Calculations with PBE0@PBE in GPAW supply the minimum direct gap and ionisation energy of 7 sheets that contain indium, and the table collects the results. It should be kept in mind that the geometries come from a prior relaxation with PBE+D3(BJ).

```
crystal                             form  minimum direct gap (eV)  ionisation energy (eV)
In3Se2S                     single layer                     3.16                   6.913
InS         turned 180°, S over a hollow                     2.74                   6.858
InSe                        single layer                     3.06                   6.818
In8Te2Se5S                  single layer                     2.93                   6.661
Ga5In3Se8                   single layer                     3.19                   6.624
In2SeS                      single layer                     3.23                   6.377
InTe                        single layer                     2.93                   6.163
```

Comparing the ionisation energy with the minimum direct gap across the table, we find no consistent pattern connecting them.